Below are the mean nearest-neighbour distance and Young's modulus of 14 crystals of space group Pa-3, as calculated using PBEsol in Quantum ESPRESSO 7.5.

```
crystal	mean nearest-neighbour distance (Å)	Young's modulus (GPa)
CdTe2	2.8428	40.3
PtSb2	2.6760	159.3
RuTe2	2.6472	207.3
CdSe2	2.5167	52.2
OsSe2	2.4647	286.0
RuSe2	2.4586	255.8
ZnSe2	2.4567	80.1
OsS2	2.2793	365.2
RuS2	2.2430	326.3
FeS2	2.1938	359.1
CuS2	2.1569	107.9
SnO2	2.0882	272.8
GeO2	1.9262	383.9
SiO2	1.8203	552.2
```

The highest Young's modulus belongs to SiO2 (552.2 GPa) and the lowest to CdTe2 (40.3 GPa). Broadly, mean nearest-neighbour distance and Young's modulus move in opposite directions: where the mean nearest-neighbour distance is larger, the Young's modulus is usually lower. This does not hold for every pair. OsSe2 has the larger mean nearest-neighbour distance (2.4647 Å against 2.1569 Å for CuS2), yet its Young's modulus is higher: 286.0 GPa against 107.9 GPa.